**Films that contain scandium: ionisation energy, band gap, surface energy and mean nearest-neighbour distance**

The following table covers 13 films that contain scandium. The ionisation energy, band gap, surface energy and mean nearest-neighbour distance given there were calculated in VASP with PBEsol.

```
crystal,crystal structure,film,ionisation energy (eV),band gap (eV),surface energy (J/m²),mean nearest-neighbour distance (Å)
ScAlN2(11-20),P3m1,5.0 Å,4.34,1.756,1.71,1.89
YScInN3(110),I4mm,4.7 Å,3.62,0.595,0.99,2.21
ScAl3N4(010),Cm,6.4 Å,5.08,2.547,1.88,1.85
Sc2TiSiO7(010),Cm,13.0 Å,6.31,3.809,1.28,1.78
YScAl2N4(11-20),R-3m,7.8 Å,3.40,0.743,2.40,2.03
ScGaN2(11-20),R-3m,6.2 Å,4.08,1.075,2.12,1.98
LiScO2(001),P4_12_12,8.2 Å,5.07,3.455,1.26,1.92
ScIn2Cu3O6(010),C2/m,4.9 Å,4.65,0.768,1.02,1.87
ScTaO4(010),P-1,5.1 Å,3.90,2.684,1.90,1.94
YSc2InN4(100),I-4m2,9.3 Å,3.76,0.980,1.04,2.21
Sc3Ga2N5(110),I4/mmm,4.4 Å,3.87,0.502,1.09,2.10
ScAlO3(001),Pnma,9.8 Å,6.39,3.597,1.82,1.91
Sc2TeSe2(100),I-4m2,4.1 Å,5.73,1.276,0.44,2.59
```

The ionisation energy and the band gap tend to rise together: crystals with a higher ionisation energy mostly show a larger band gap. For ScIn2Cu3O6(010) and ScTaO4(010) the tendency is reversed. The ionisation energy is 4.65 eV for ScIn2Cu3O6(010) and 3.90 eV for ScTaO4(010), while the band gap is 0.768 eV and 2.684 eV, so that the band gap of ScIn2Cu3O6(010) is smaller despite its higher ionisation energy. The ionisation energy is 3.90 eV for ScTaO4(010) and 3.87 eV for Sc3Ga2N5(110), practically the same. The band gap, by contrast, is 2.684 eV and 0.502 eV respectively. The 5 crystals that contain oxygen have a mean band gap of 2.863 eV, the others one of 1.184 eV. Of the crystals in the table, Sc2TiSiO7(010) has the largest band gap, at 3.809 eV, and Sc3Ga2N5(110) has the smallest band gap, at 0.502 eV.